The table lists the change in volume per atom and distance to the site's neighbours of 8 hafnium-doped crystals that contain oxygen, calculated with PET-OMat-S+D3(BJ) in UPET 0.3.1.

```
crystal   crystal structure                      defect  change in volume (%)  mean distance to neighbours (Å)
BaTiO3                  R3m  Hf-doped, cell of 35 atoms                 1.355                            2.043
NbVO5                    Cm  Hf-doped, cell of 28 atoms                −0.242                            2.011
LiNbO3                  R-3  Hf-doped, cell of 40 atoms                 2.130                            2.087
Ta2O5                  Pbam  Hf-doped, cell of 28 atoms                10.304                            2.012
Li5TaO5                C2/m  Hf-doped, cell of 66 atoms                 0.897                            2.054
LuYO3                  P3m1  Hf-doped, cell of 30 atoms                −1.473                            2.183
Si3Bi2O9             P6_3/m  Hf-doped, cell of 28 atoms                −2.544                            2.002
KLaTi2O6             P4/mmm  Hf-doped, cell of 40 atoms                 2.091                            2.045
```

The distance to the site's neighbours is largest for Hf-doped LuYO3, at 2.183 Å, and smallest for Hf-doped Si3Bi2O9, at 2.002 Å. For these crystals, the change in volume per atom is not a useful indicator of the distance to the site's neighbours.